# Calculated bulk modulus, formation energy, maximum zone-centre phonon frequency without LO shift and longitudinal speed of sound of crystals that contain caesium

For 12 crystals that contain caesium, the bulk modulus, formation energy, maximum zone-centre phonon frequency without LO shift and longitudinal speed of sound were calculated in UPET 0.3.1 at the PET-OMat-S level and are listed in the table.

```
crystal,structure,bulk modulus (GPa),formation energy (eV/atom),"max. phonon at Γ, no LO shift (cm⁻¹)",longitudinal speed of sound (km/s)
CsV2P2,I4/mmm,37,-0.53,378.1,3.95
CsTi2P2,I4/mmm,31,-0.82,382.4,3.78
CsRbAl2Cl6,F-43m,21,-1.67,297.6,3.44
CsZr2P2,I4/mmm,30,-0.83,325.6,3.32
Cs2ZrPCl,P-6m2,23,-0.87,297.1,3.07
Cs2HfPCl,P-6m2,27,-0.80,291.6,2.90
Cs2Pb2BrCl5,Cmmm,21,-1.66,226.5,2.76
Cs2ZnPbBr6,P4/mmm,19,-1.36,204.0,2.59
Cs3KAg2As2,Pm,13,-0.37,199.7,2.14
CsPbI2Cl,Pmmm,14,-1.30,89.1,2.08
CsRbSnBr6,F-43m,8,-1.38,197.0,1.80
CsRbBr8,Pc,4,-0.96,224.3,1.47
```

Crystals with a higher maximum zone-centre phonon frequency without LO shift mostly have a higher longitudinal speed of sound as well. An exception appears with CsRbBr8, whose maximum zone-centre phonon frequency without LO shift of 224.3 cm⁻¹ exceeds that of Cs3KAg2As2 (199.7 cm⁻¹). Its longitudinal speed of sound, 1.47 km/s, is nevertheless lower than that of Cs3KAg2As2, 2.14 km/s. The highest maximum zone-centre phonon frequency without LO shift in the table belongs to CsTi2P2 (382.4 cm⁻¹), the lowest to CsPbI2Cl (89.1 cm⁻¹). The 5 crystals that contain phosphorus have a mean maximum zone-centre phonon frequency without LO shift of 335.0 cm⁻¹, the others one of 205.5 cm⁻¹. Cs2Pb2BrCl5 and CsRbBr8 have nearly the same maximum zone-centre phonon frequency without LO shift (226.5 cm⁻¹ and 224.3 cm⁻¹) but clearly different longitudinal speeds of sound (2.76 km/s and 1.47 km/s).